### Computed degree of spin polarisation near the Fermi level and net spin moment per atom for a set of crystals of two elements

The data set covers 18 crystals of two elements. For each of them the degree of spin polarisation near the Fermi level and net spin moment per atom were calculated in VASP with optB86b-vdW, and the results are listed in the table. Structural relaxation was done in a separate, earlier step with PBEsol, and the values here were computed on the resulting structures.

| crystal | degree of spin polarisation (%) | net moment per atom (μB) |
|---|---|---|
| FeCo (Cmmm) | 63.34 | 2.14 |
| Fe2Pt (R32) | 52.18 | 1.87 |
| Fe3Sn (P6_3/mmc) | 13.13 | 1.63 |
| FeNi (C2/m) | 54.82 | 1.56 |
| Fe3Ge (P6_3/mmc) | 29.21 | 1.54 |
| Fe3Si (P6_3/mmc) | 0.30 | 1.15 |
| Co4Pd3 (C2/m) | 70.06 | 1.13 |
| FeNi3 (R-3m) | 62.13 | 1.05 |
| MnPt3 (Cu3Au type) | 27.63 | 1.05 |
| CoNi2 (fluorite) | 79.22 | 1.04 |
| ThCo5 (P6/mmm) | 65.28 | 0.98 |
| FePd3 (R-3m) | 24.28 | 0.94 |
| Ni3Pt (Cu3Au type) | 59.01 | 0.57 |
| CoCu2 (fluorite) | 79.13 | 0.51 |
| Fe2O3 (R-3c) | 99.77 | 0.40 |
| VPb2 (P6_222) | 13.09 | 0.38 |
| VSn2 (P6_222) | 28.80 | 0.16 |
| ThNi5 (P6/mmm) | 21.06 | 0.15 |

The net spin moment per atom ranges from 0.15 μB for ThNi5 up to 2.14 μB for FeCo. In this table, the net spin moment per atom and the degree of spin polarisation near the Fermi level show no clear relation to each other.